Here we look at 8 films that contain tellurium. For each one the table gives electron affinity and minimum direct gap, calculated with HSE06 using VASP. A different method, PBE, was used to relax the structures first.

```
crystal            crystal structure    film  electron affinity (eV)  minimum direct gap (eV)
ZnTe(11-20)                 wurtzite   6.5 Å                    3.17                     3.01
SrMgTeSe(11-20)                  R3m   6.5 Å                    2.27                     2.53
Cd5Te3Se2(010)                    Cm   6.9 Å                    3.74                     2.22
SnPbTeS(010)                      Cm   8.8 Å                    3.42                     1.63
PbTe(001)                  rock salt  19.7 Å                    3.51                     1.55
HgCdTe2(11-20)                   R3m   9.4 Å                    4.05                     1.55
GeSn2Te2Se(11-20)               P3m1   8.7 Å                    3.91                     1.18
HgTe(110)                zinc blende  14.1 Å                    4.58                     0.77
```

Most crystals with a larger electron affinity have a smaller minimum direct gap. This is a tendency, not a strict rule. Not every pair fits. Compare ZnTe(11-20) (electron affinity 3.17 eV, minimum direct gap 3.01 eV) with SrMgTeSe(11-20) (electron affinity 2.27 eV, minimum direct gap 2.53 eV). The electron affinity is larger for ZnTe(11-20), and yet the minimum direct gap is larger. For the electron affinity, the two ends of the range are HgTe(110) and SrMgTeSe(11-20). HgTe(110) sits at the top with 4.58 eV, and SrMgTeSe(11-20) sits at the bottom with 2.27 eV.